Density and mean nearest-neighbour distance of crystals that contain palladium

We calculated the density and mean nearest-neighbour distance of 8 crystals that contain palladium. The method was MACE-MPA-0, and the program was MACE. The calculations do not give the mean atomic mass. We obtain it from the formula.

```
crystal,structure,mean atomic mass (u),density (g/cm³),mean nearest-neighbour distance (Å)
In2CuAu6Pd,P3m1,158.1,12.898,2.71
CuAuPd,P2/m,122.3,13.218,2.66
TaPdGe,P4/nmm,120.0,11.996,2.56
Al2Cd3HgPd2,Pm,100.6,8.551,2.69
NiPdIr2Si2Ge2,Pm,93.9,10.545,2.42
PdSi,I-4m2,67.3,7.210,2.46
PdH,rock salt,53.7,9.947,2.08
Ti5Pd3Si8,Pm,49.0,5.517,2.47
```

The table shows a trend. When the mean nearest-neighbour distance is larger, the mean atomic mass is mostly higher too. NiPdIr2Si2Ge2 and Ti5Pd3Si8 are a counterexample. With 2.47 Å against 2.42 Å, Ti5Pd3Si8 has the larger mean nearest-neighbour distance. But its mean atomic mass is lower: 49.0 u, against 93.9 u for NiPdIr2Si2Ge2. Compare In2CuAu6Pd with Al2Cd3HgPd2. Their mean nearest-neighbour distance is close, 2.71 Å and 2.69 Å. But the mean atomic mass is 158.1 u for In2CuAu6Pd and 100.6 u for Al2Cd3HgPd2.